**Exercise: elastic constant C13 and Poisson's ratio of crystals of space group P4/mmm**

The elastic constant C13 and Poisson's ratio of 11 crystals of space group P4/mmm are given below. These values come from calculations with PET-OMat-S in UPET.

| crystal | C13 (GPa) | Poisson's ratio |
|---|---|---|
| TaVC2 | 136.1 | 0.2378 |
| BaZrGa2O6 | 97.8 | 0.2720 |
| Al5Fe3 | 99.2 | 0.2166 |
| Fe2Ni2Pd5Si | 137.3 | 0.3393 |
| TaRu | 192.0 | 0.3771 |
| Sc2ZnPb | 59.4 | 0.3651 |
| NiCu6Pt | 146.1 | 0.3429 |
| Zr2AgPt | 117.3 | 0.4393 |
| Al2RhRu | 126.8 | 0.2609 |
| TiAl2Ag | 80.0 | 0.2736 |
| NaLaBiI | 10.7 | 0.2773 |

Plotting the Poisson's ratio against the elastic constant C13 would give a scattered picture. In this table the two show no clear connection.